Crystals that contain aluminium and their Fermi velocities

Table entries give the Fermi velocities for 11 crystals that contain aluminium. These values come from LDA calculations carried out in FLEUR. Each crystal structure had first been relaxed using r2SCAN. Unlike the other columns, the mean atomic mass comes from the formula alone.

<table>
<tr><th>crystal</th><th>mean atomic mass (u)</th><th>mean Fermi velocity (×10⁵ m/s)</th></tr>
<tr><td>AlIr (CsCl type)</td><td>109.60</td><td>4.4</td></tr>
<tr><td>TiAl (Cmcm)</td><td>37.42</td><td>3.2</td></tr>
<tr><td>TaAlCuPt (F-43m)</td><td>116.64</td><td>4.6</td></tr>
<tr><td>La2AlSi (Amm2)</td><td>83.22</td><td>2.5</td></tr>
<tr><td>AlWCN (P3m1)</td><td>59.21</td><td>3.9</td></tr>
<tr><td>InAlSb2 (C222)</td><td>96.33</td><td>9.9</td></tr>
<tr><td>AlPt3 (Cu3Au type)</td><td>153.06</td><td>3.8</td></tr>
<tr><td>AlCu3 (Fm-3m)</td><td>54.41</td><td>11.8</td></tr>
<tr><td>AlCu3 (P4/mmm)</td><td>54.41</td><td>10.1</td></tr>
<tr><td>Al2CoIr (Heusler)</td><td>76.28</td><td>3.4</td></tr>
<tr><td>Al2CuIr (Heusler)</td><td>77.43</td><td>8.2</td></tr>
</table>

The mean atomic mass does not follow the Fermi velocity in any evident way.